For 12 crystals that contain tin, the volume per atom and formation energy were calculated in VASP with PBEsol, and the table collects the results. The mean atomic mass was not a calculated result but followed from the formula.

| crystal | structure | volume per atom (Å³) | formation energy (eV/atom) | mean atomic mass (u) |
|---|---|---|---|---|
| InAuSn2 | P-3m1 | 25.66 | -0.1006 | 137.3 |
| Ag3RhSn4 | P2/m | 21.37 | -0.1212 | 112.7 |
| VRh2Sn | I4/mmm | 14.81 | -0.4318 | 93.9 |
| LiPdSn2 | Heusler | 18.61 | -0.4132 | 87.7 |
| HfPt2SnS8 | C2/c | 20.99 | -0.6763 | 78.7 |
| Zn2Sn3S5 | I4/mmm | 21.15 | -0.4229 | 64.7 |
| ZrHfSn2S8 | C2/m | 22.96 | -0.9439 | 63.6 |
| Si3Ge4Sn | Pmm2 | 22.82 | 0.0428 | 61.7 |
| K2Sn2O3 | R-3m | 21.08 | -1.4990 | 51.9 |
| BaGe2SnO7 | Imma | 11.80 | -1.8601 | 46.7 |
| TiGeSn2O8 | R3m | 25.57 | -1.7954 | 40.5 |
| SiGeSnCO8 | Imm2 | 11.74 | -1.5979 | 30.0 |

Crystals with a higher mean atomic mass mostly had a higher formation energy as well. One exception was VRh2Sn: its mean atomic mass was higher than that of Si3Ge4Sn (93.9 u against 61.7 u), yet its formation energy was lower (-0.4318 eV/atom against 0.0428 eV/atom). Si3Ge4Sn had the highest formation energy, 0.0428 eV/atom, and BaGe2SnO7 the lowest, -1.8601 eV/atom.